## Effective hole mass, mean nearest-neighbour distance and formation energy of crystals of space group C2/m

Calculations with PBEsol in Quantum ESPRESSO gave effective hole mass, mean nearest-neighbour distance and formation energy for 6 crystals of space group C2/m. The results are listed below.

```
crystal    hole mass (mₑ)  mean nearest-neighbour distance (Å)  formation energy (eV/atom)
HfSi3O8               1.5                               1.8085                     -2.8762
TaAlO4                2.7                               1.8684                     -3.0034
Li2CdSiO4             1.3                               1.8993                     -2.0446
Ta2CdO6               1.1                               1.9181                     -2.5129
Mg5ZnO6               1.7                               2.1034                     -2.5513
Sc3GaN4               0.5                               2.1840                     -1.5938
```

Sc3GaN4 has the largest mean nearest-neighbour distance in the table, 2.1840 Å. The smallest mean nearest-neighbour distance belongs to HfSi3O8, with 1.8085 Å. Crystals with a higher formation energy mostly have a larger mean nearest-neighbour distance as well. Li2CdSiO4 does not follow this. Its formation energy is higher than that of Mg5ZnO6, -2.0446 eV/atom against -2.5513 eV/atom. Yet its mean nearest-neighbour distance is smaller: 1.8993 Å against 2.1034 Å.